**Volume per atom, density and density of states near the Fermi level of crystals of space group Cm**

Below are 15 crystals of space group Cm with their volume per atom, density and density of states near the Fermi level, all computed at the r2SCAN level using VASP.

| crystal | volume per atom (Å³) | density (g/cm³) | DOS within 0.2 eV of the Fermi level (states/eV per atom) |
|---|---|---|---|
| Al5NiCu | 14.3 | 4.28 | 0.32 |
| Si3Sn6C | 25.7 | 5.23 | 0.14 |
| SiGe3Sn4 | 28.5 | 5.26 | 0.07 |
| SiGe4C5 | 11.8 | 5.32 | 0.10 |
| FeRuSb2O6 | 13.4 | 6.17 | 0.25 |
| Al5CuIr | 15.0 | 6.19 | 0.29 |
| Cd2CuGeO4 | 14.0 | 6.30 | 0.26 |
| In4AsN3 | 18.4 | 6.51 | 0.09 |
| WMoP3N | 13.3 | 8.05 | 0.17 |
| Ni3SiSn3 | 16.4 | 8.10 | 0.37 |
| WMoSi3Ge | 13.8 | 8.75 | 0.08 |
| WMoSb2P2 | 18.2 | 8.89 | 0.19 |
| W3Si5Ge | 13.7 | 10.30 | 0.08 |
| W2GeSn3 | 18.4 | 11.95 | 0.21 |
| VWN | 11.4 | 12.07 | 0.70 |

For these crystals, knowing the volume per atom says little about the density of states near the Fermi level.